The volumes per atom in this table rest on calculations with PBEsol in VASP 6.6.1 and cover 9 crystals that contain thallium. The mean atomic mass listed here derives from the formula and needs no calculation.

| crystal | mean atomic mass (u) | volume per atom (Å³) |
|---|---|---|
| LaTlTe2 (P2_1/m) | 149.6 | 34.55 |
| TlCl (rock salt) | 119.9 | 31.74 |
| ScTlBr4 (P4/mmm) | 94.8 | 29.44 |
| LaTl3 (Cu3Au type) | 188.0 | 27.51 |
| TlAu (P4/mmm) | 200.7 | 21.99 |
| TlS (CsCl type) | 118.2 | 21.70 |
| K2InTlF6 (Fm-3m) | 51.1 | 19.93 |
| LaTlO2 (I4_1/amd) | 93.8 | 18.37 |
| ScTlH6 (Fm-3m) | 31.9 | 14.87 |

The table places LaTlTe2 at the top in volume per atom with 34.55 Å³ and ScTlH6 at the bottom with 14.87 Å³. A larger volume per atom generally goes along with a higher mean atomic mass in this table, although the trend is not strict. TlCl runs against this trend. Its volume per atom is larger than that of TlAu (31.74 Å³ against 21.99 Å³), yet its mean atomic mass is lower (119.9 u against 200.7 u). Compare TlAu and TlS. Their volumes per atom almost agree, 21.99 Å³ against 21.70 Å³, but their mean atomic masses differ clearly, 200.7 u against 118.2 u.